Each row of the table is one of 10 crystals of three elements, and the columns give the volume per atom, density and band gap. All values come from calculations with r2SCAN, run in the unnamed code.

```
crystal	volume per atom (Å³)	density (g/cm³)	band gap (eV)
Ba2SeS (P4/mmm)	34.97	4.58	2.46
GaAl3N4 (Pmm2)	10.66	4.03	3.78
NaSrBr3 (cubic perovskite)	41.66	2.79	3.71
AlB3Sb4 (I-42m)	20.75	5.47	0.44
AlGa2N3 (I4/mmm)	9.01	6.40	1.95
Mg2SO (R-3m)	13.28	3.02	1.63
Ga3BAs4 (P-43m)	20.24	5.33	0.80
KH3O2 (P2_1/c)	10.16	2.02	5.21
KSrCl3 (cubic perovskite)	35.81	2.16	5.19
ScAl3N4 (Imm2)	10.64	3.55	3.08
```

There is a tendency, with some exceptions, for the band gap to be smaller in crystals where the density is higher. Ba2SeS and Mg2SO go against this tendency. The density of Ba2SeS (4.58 g/cm³) is higher than that of Mg2SO (3.02 g/cm³), yet its band gap (2.46 eV) is larger than the band gap of Mg2SO (1.63 eV). The largest band gap in the table belongs to KH3O2, at 5.21 eV. The smallest belongs to AlB3Sb4, at 0.44 eV.